The table below holds 7 crystals of space group C2/m that contain oxygen. Its columns give the mean nearest-neighbour distance and band gap. The values come from calculations with PBE in the unnamed code. The column for mean atomic mass comes from the chemical formula alone.

```
crystal    mean nearest-neighbour distance (Å)  band gap (eV)  mean atomic mass (u)
LiNbO3                                    1.97          3.648                  29.6
BaSnP2O8                                  1.69          3.690                  37.2
ZrZnO3                                    2.00          3.281                  40.9
GeSn3O8                                   1.99          0.656                  46.4
KLaHf2O6                                  2.11          3.810                  63.1
HfRuPb2O6                                 2.14          0.000                  79.0
InAgO                                     2.18          0.000                  79.6
```

A higher mean atomic mass usually means a larger mean nearest-neighbour distance in this table. The link is a tendency, not an exact one. An exception appears with BaSnP2O8 and LiNbO3. Of the two, BaSnP2O8 has the higher mean atomic mass: 37.2 u versus 29.6 u. Its mean nearest-neighbour distance, however, is smaller: 1.69 Å versus 1.97 Å. Of all crystals in the table, InAgO has the largest mean nearest-neighbour distance, at 2.18 Å. The smallest mean nearest-neighbour distance belongs to BaSnP2O8, at 1.69 Å.

One known trend applies. Band gaps from PBE are usually smaller than measured ones. The calculations treat all these crystals alike. They do not reveal whether each can be made. Some exist only on paper.